# Results for point defects in crystals that contain silicon: maximum shift of a host atom, outward shift of the neighbours and defect formation energy

For 9 point defects in crystals that contain silicon, the maximum shift of a host atom, outward shift of the neighbours and defect formation energy were calculated with r2SCAN in the unnamed plane-wave code. The values are collected in the following table.

```
crystal,crystal structure,defect,max. shift of a host atom (Å),mean outward shift of neighbours (Å),defect formation energy (eV)
Si15Ge,Cm,"Si vacancy (site 8 of 15), cell of 47 atoms",0.554,-0.2,3.18
TiVSi2Ge2,F222,"Ge vacancy, cell of 35 atoms",0.269,-0.1,1.17
Ti3TaSi3Ge,Pmm2,"Ta-on-Ge antisite, cell of 32 atoms",0.215,0.0,0.73
Si3SnC4,P3m1,"Sn vacancy, −1.5% biaxial strain in the (0001) plane, cell of 31 atoms",0.164,0.0,3.61
VSi2,P6_422,"V vacancy, cell of 26 atoms",0.112,0.0,2.05
Mo3Si5Ge,Fmm2,"Mo vacancy (next to 1 Ge and 9 Si), cell of 26 atoms",0.106,0.0,4.00
Y2AlSi2,Immm,"Al-on-Y antisite, cell of 35 atoms",0.086,0.0,3.19
TiPd5Si,P4/mmm,"Pd-on-Ti antisite, cell of 28 atoms",0.053,0.0,2.08
Co3NiSi8,Cmmm,"Si vacancy (next to 3 Co and 1 Ni), cell of 23 atoms",0.026,0.0,2.56
```

For most pairs of crystals, the one with the larger maximum shift of a host atom has the smaller outward shift of the neighbours. Of the crystals in the table, 4 contain germanium. Their mean maximum shift of a host atom is 0.286 Å, against 0.088 Å for the others.